# Calculated density, elastic constant C11 and volume per atom for crystals of space group P-3

Using SevenNet at the SevenNet-0 level, we have calculated the density, elastic constant C11 and volume per atom of 6 crystals of space group P-3, and the table below sets them side by side.

```
crystal      density (g/cm³)  C11 (GPa)  volume per atom (Å³)
K2Sr2Si2O7             3.032       13.8                17.762
K2O                    2.318       38.1                22.488
K3NaW2O6               3.970       62.1                21.054
CaLi2MgP2O8            2.961      144.6                10.744
Li2MgPbP2O8            4.608      146.8                11.204
SrLi2MgP2O8            3.382      154.0                11.072
```

In the table, SrLi2MgP2O8 has the highest elastic constant C11 and K2Sr2Si2O7 the lowest, with values of 154.0 GPa and 13.8 GPa respectively. On the whole, crystals with a larger volume per atom tend to have a lower elastic constant C11, although the trend is not without exceptions.

Looking closely, K2O and K2Sr2Si2O7 do not fit the pattern. The volume per atom is 22.488 Å³ for K2O and 17.762 Å³ for K2Sr2Si2O7, while the elastic constant C11 is 38.1 GPa for K2O and 13.8 GPa for K2Sr2Si2O7, so the elastic constant C11 of K2O is higher. The 3 crystals that contain potassium have a mean elastic constant C11 of 38.0 GPa, while the remaining ones average 148.5 GPa. Calculations of this kind do not tell us whether all of these crystals can actually be made, and some of them exist only on paper.